### A table of substitution energy and distance to the site's neighbours for point defects in crystals that contain oxygen

What follows is a table of 18 point defects in crystals that contain oxygen with their substitution energy and distance to the site's neighbours, each value calculated with SevenNet-l3i5+D3(BJ) in SevenNet 0.13.0.

```
crystal,crystal structure,defect,substitution energy (eV),mean distance to neighbours (Å)
ZrHfO4,P-4m2,"In-doped, cell of 24 atoms",7.6,2.164
LiTaO3,R3c,"Rh-doped, cell of 40 atoms",5.3,2.202
BaAl2Si2O8,P-3,"Sn-doped, cell of 39 atoms",5.2,1.938
Sr2ZrHfO6,I4/m,"N-doped, cell of 30 atoms",5.2,2.087
Lu2TaNbO8,P2,"N-doped, cell of 24 atoms",5.0,1.971
Ca3PbO,Pm-3m,"P-doped, cell of 35 atoms",4.8,2.644
SiO2,P1,"Sn-doped, cell of 48 atoms",4.8,1.941
GaInO3,R32,"N-doped, cell of 40 atoms",4.4,1.993
La2MgGeO6,R-3,"In-doped, cell of 40 atoms",2.8,2.120
Zn4GeSnO8,F-43m,"Bi-doped, cell of 28 atoms",2.0,2.328
ScTaSiGeO8,I-4m2,"Nb-doped, cell of 48 atoms",1.2,2.147
Zn2CuAs2O8,P-1,"Sn-doped, cell of 26 atoms",1.0,1.990
SnSiO4,Cmmm,"F-doped, cell of 24 atoms",-0.2,2.206
InGaZnO4,R3m,"Si-doped, cell of 28 atoms",-1.2,1.773
Na2O,antifluorite,"Mg-doped, cell of 48 atoms",-1.4,2.097
PbO2,P4_2/mnm,"F-doped, cell of 24 atoms",-2.1,2.339
ZrGe3O8,Immm,"Nb-doped, cell of 24 atoms",-2.2,2.027
MgZn3O4,I-42m,"Al-doped, cell of 32 atoms",-3.0,1.803
```

The substitution energy ranges from -3.0 eV for Al-doped MgZn3O4 up to 7.6 eV for In-doped ZrHfO4. As far as this table goes, the distance to the site's neighbours shows no clear dependence on the substitution energy. The 4 crystals that contain zinc have a mean substitution energy of -0.3 eV, while the others average 2.9 eV.